Results for formation energy and Young's modulus of crystals that contain zinc

In the table that follows, 12 crystals that contain zinc are listed together with their formation energy and Young's modulus, as calculated with PET-MAD-S 1.6 in UPET 0.3.1.

\begin{tabular}{lrr}
\hline
crystal & formation energy (eV/atom) & Young's modulus (GPa) \\
\hline
ScZn2S3F (P-6m2) & -1.66 & 37.85 \\
Mg2ZnSeS2 (Cm) & -1.38 & 62.29 \\
Mg3ZnCd2Hg2Se8 (Cm) & -0.90 & 45.33 \\
CaMgZn2Sn2Se8 (C2) & -0.89 & 31.34 \\
ZnCd4SeS4 (Cm) & -0.84 & 49.19 \\
Zn2AlAgSe3S (Cm) & -0.83 & 62.10 \\
Zn3Te2S (Cm) & -0.68 & 67.52 \\
MgZnHgTe3 (C222) & -0.62 & 42.55 \\
NaY2Zn8In (Pmm2) & -0.29 & 72.22 \\
ZnSiSbAs (I2\_12\_12\_1) & -0.12 & 91.34 \\
ZnSiSb2 (I-42d) & -0.03 & 77.70 \\
Zn2Si (antifluorite) & 0.14 & 68.20 \\
\hline
\end{tabular}

The values of the formation energy extend from -1.66 eV/atom, obtained for ScZn2S3F, up to 0.14 eV/atom, obtained for Zn2Si. As a rule, though not without exceptions, the crystals with the higher Young's moduli are also those with the higher formation energies. An exception is provided by Mg2ZnSeS2 and MgZnHgTe3. The Young's modulus is higher for Mg2ZnSeS2, at 62.29 GPa compared with 42.55 GPa, yet the formation energy of Mg2ZnSeS2 is lower, at -1.38 eV/atom compared with -0.62 eV/atom.